The band gaps of crystals that contain cadmium

Using GPAW with PBEsol, the band gaps were computed for 8 crystals that contain cadmium. The table below summarises the results. The mean atomic mass given in the table was not a result of the calculations but followed from the chemical formula.

```
crystal           band gap (eV)  mean atomic mass (u)
CdCuO2 (P2_1/m)             0.0                  52.0
MgCd2S3 (Immm)              0.6                  57.6
InCdSbS4 (I-4)              0.8                  68.2
CdBi2O6 (C2/m)              0.0                  69.6
CdSnS2 (P3m1)               0.8                  73.8
MgCdTeS (Pmm2)              1.1                  74.1
Cd3Te2S (P-3m1)             0.0                 104.1
CdPb2Se2S (Immm)            0.2                 119.5
```

No clear relation between the mean atomic mass and the band gap was apparent in this table.

It should be kept in mind that calculations of this kind did not establish that each crystal could be prepared, and some existed only in theory.